The table lists the minimum direct gaps of 9 crystals of three elements, calculated with HSE06 in VASP. The structures used here are those obtained from an earlier relaxation with PBE+D3(BJ). The values of mean atomic mass derive from the composition, not from the calculations.

```
crystal   structure  mean atomic mass (u)  minimum direct gap (eV)
HfTiI8           C2                   124                    1.937
ZrHfS4        P-3m1                    66                    2.312
WMo3S8         Pmm2                    61                    2.036
Be2PI          P3m1                    44                    3.756
ScGaO3         P3m1                    33                    3.323
ZnSiN2          R3m                    30                    1.969
MgGeO3         P4mm                    29                    4.110
Al2GaN3       P-3m1                    28                    3.675
Si3As2O9     P6_3/m                    27                    6.545
```

Crystals with a higher mean atomic mass tend to have a smaller minimum direct gap. The tendency does not hold for ZrHfS4 compared with ZnSiN2. Although the mean atomic mass of ZrHfS4 is higher, 66 u as opposed to 30 u, its minimum direct gap of 2.312 eV is larger than the 1.969 eV of ZnSiN2. Averaged over the 3 crystals that contain oxygen, the minimum direct gap is 4.659 eV. For the remaining crystals the mean is 2.614 eV. The minimum direct gap ranges from 1.937 eV for HfTiI8 to 6.545 eV for Si3As2O9.